The volume per atom and density of 17 crystals of two elements were calculated with VASP at the PBE level and are collected in the table. The mean atomic mass follows from the formula alone and needs no calculation. Volumes from PBE tend to be slightly larger than measured, which makes the densities slightly too low.

| crystal | structure | volume per atom (Å³) | density (g/cm³) | mean atomic mass (u) |
|---|---|---|---|---|
| PC | rock salt | 8.97 | 3.98 | 21.5 |
| Be4S | I4/mmm | 11.82 | 1.91 | 13.6 |
| SiC4 | C2/m | 13.13 | 1.93 | 15.2 |
| SnF4 | I4/mmm | 14.25 | 4.54 | 38.9 |
| TiOs3 | Fm-3m | 14.81 | 17.34 | 154.6 |
| MoSi4 | Amm2 | 15.83 | 4.37 | 41.7 |
| Fe4Si | P6/mmm | 16.33 | 5.11 | 50.3 |
| GaAs | Pmma | 19.28 | 6.23 | 72.3 |
| Sc3W | P6_3/mmc | 20.70 | 6.39 | 79.7 |
| HgS | CsCl type | 20.87 | 9.26 | 116.3 |
| GaAs2 | P4/mmm | 21.73 | 5.59 | 73.2 |
| AuOs3 | P6/mmm | 22.41 | 14.22 | 191.9 |
| CdS4 | P6/mmm | 25.69 | 3.11 | 48.1 |
| In2S | P-3m1 | 26.62 | 5.44 | 87.2 |
| RbTi | WC type | 30.19 | 3.67 | 66.7 |
| SiTe | P-3m1 | 37.72 | 3.43 | 77.8 |
| Ba4Y | Im-3m | 66.44 | 3.19 | 127.6 |

The density generally follows the mean atomic mass: where one is higher, the other is usually higher. The tendency does not hold for Ba4Y against Fe4Si: the mean atomic mass is higher for Ba4Y (127.6 u against 50.3 u), whereas its density is lower (3.19 g/cm³ against 5.11 g/cm³).

Ba4Y is less dense than Fe4Si despite its heavier atoms, because they take up more room (66.44 Å³ per atom against 16.33 Å³). TiOs3 has the highest density in the table (17.34 g/cm³), and Be4S the lowest density (1.91 g/cm³).